# Density of states near the Fermi level, density and band gap for a set of crystals that contain fluorine

Below are 10 crystals that contain fluorine with their density of states near the Fermi level, density and band gap. The values come from LDA calculations run in Quantum ESPRESSO.

| crystal | DOS within 0.2 eV of the Fermi level (states/eV per atom) | density (g/cm³) | band gap (eV) |
|---|---|---|---|
| Ag2F (CdI2 type) | 0.12 | 9.5 | 0.00 |
| WO2F (P4/mmm) | 0.30 | 6.9 | 0.00 |
| Cu2NF (P-4m2) | 0.31 | 6.0 | 0.00 |
| TaSF2 (P4/mmm) | 0.42 | 5.6 | 0.00 |
| RbAgF3 (cubic perovskite) | 0.26 | 5.4 | 0.00 |
| CsKWF6 (F-43m) | 1.62 | 5.1 | 0.00 |
| CsKMoF6 (F-43m) | 0.81 | 4.2 | 0.00 |
| CsKCrF6 (F-43m) | 0.82 | 3.9 | 0.00 |
| ZrClF (P6_3/mmc) | 0.95 | 3.8 | 0.00 |
| TiClF (P6_3/mmc) | 0.75 | 3.1 | 0.00 |

Crystals with a higher density tend to have a lower density of states near the Fermi level. CsKWF6 and TiClF go against this. Although CsKWF6 has the higher density of the two (5.1 g/cm³ and 3.1 g/cm³), its density of states near the Fermi level of 1.62 states/eV per atom is higher than the 0.75 states/eV per atom of TiClF. Replacing one element by the next one down its group raises the density each time: CsKCrF6 3.9 g/cm³, CsKMoF6 4.2 g/cm³, CsKWF6 5.1 g/cm³. The density is highest for Ag2F, at 9.5 g/cm³, and lowest for TiClF, at 3.1 g/cm³.